Table of elastic constant C44, Young's modulus, minimum direct gap and effective electron mass for crystals of space group R3m

Here is what I got for 7 crystals of space group R3m. The table lists their elastic constant C44, Young's modulus, minimum direct gap and effective electron mass, all calculated with rev-vdW-DF2 in CP2K 2026.2.

| crystal | C44 (GPa) | Young's modulus (GPa) | minimum direct gap (eV) | electron mass (mₑ) |
|---|---|---|---|---|
| LiCSN | 2.8 | 13.17 | 4.73 | 1.264 |
| ScSbTeSe2 | 22.8 | 61.98 | 0.71 | 0.752 |
| ScGeBiTe4 | 25.1 | 56.50 | 0.83 | 0.507 |
| Al5As3P2 | 38.2 | 108.60 | 2.05 | 0.327 |
| GeSnTeSe | 26.6 | 54.31 | 0.40 | 0.278 |
| GeSnS2 | 28.5 | 54.75 | 0.34 | 0.213 |
| GeBiSbTe4 | 28.3 | 55.73 | 0.41 | 0.126 |

Of all the entries, Al5As3P2 comes out with the highest elastic constant C44 (38.2 GPa), while the lowest elastic constant C44 belongs to LiCSN (2.8 GPa). I see a tendency for a larger effective electron mass to come with a lower elastic constant C44, with a few entries that don't follow it. It doesn't hold for every pair. For Al5As3P2 I get an effective electron mass of 0.327 mₑ and an elastic constant C44 of 38.2 GPa, for GeBiSbTe4 an effective electron mass of 0.126 mₑ and an elastic constant C44 of 28.3 GPa, so Al5As3P2 has the larger effective electron mass but its elastic constant C44 is higher.